## Crystals of space group P1 that contain tellurium: lattice parameter c and lattice parameter b

Lattice parameter c and lattice parameter b of 14 crystals of space group P1 that contain tellurium, from Stillinger-Weber calculations in LAMMPS.

| crystal | c (Å) | b (Å) |
|---|---|---|
| ZnCd3HgTe5 | 10.12 | 9.040 |
| Zn2Cd3HgTe6 | 7.77 | 7.770 |
| Zn10Te3SeS6 | 8.97 | 8.966 |
| Zn2Cd4Te5S | 8.82 | 7.623 |
| Cd4TeSe2S | 8.65 | 8.268 |
| Hg4TeSeS2 | 8.57 | 8.567 |
| Hg4Te2SeS | 8.76 | 7.621 |
| ZnCdHgTe3 | 7.77 | 7.769 |
| Zn4Cd8Te4SeS7 | 10.79 | 8.356 |
| Cd4TeSeS2 | 8.56 | 7.409 |
| Zn2CdHg7Te10 | 10.12 | 9.014 |
| Zn4Cd6TeSe3S6 | 9.14 | 8.231 |
| Zn4TeSeS2 | 8.03 | 8.030 |
| Zn12Te10SeS | 10.41 | 9.502 |

On the whole, the larger the lattice parameter c, the larger the lattice parameter b. An exception is Hg4Te2SeS: its lattice parameter c is larger than that of Zn4TeSeS2 (8.76 Å against 8.03 Å), yet its lattice parameter b is smaller (7.621 Å against 8.030 Å).

Zn2Cd4Te5S and Hg4TeSeS2 are a further exception: Zn2Cd4Te5S has the larger lattice parameter c (8.82 Å against 8.57 Å), yet its lattice parameter b is smaller (7.623 Å against 8.567 Å). Lattice parameter b goes up and down along Zn4TeSeS2 8.030 Å, Cd4TeSeS2 7.409 Å, Hg4TeSeS2 8.567 Å, where one element moves down its group.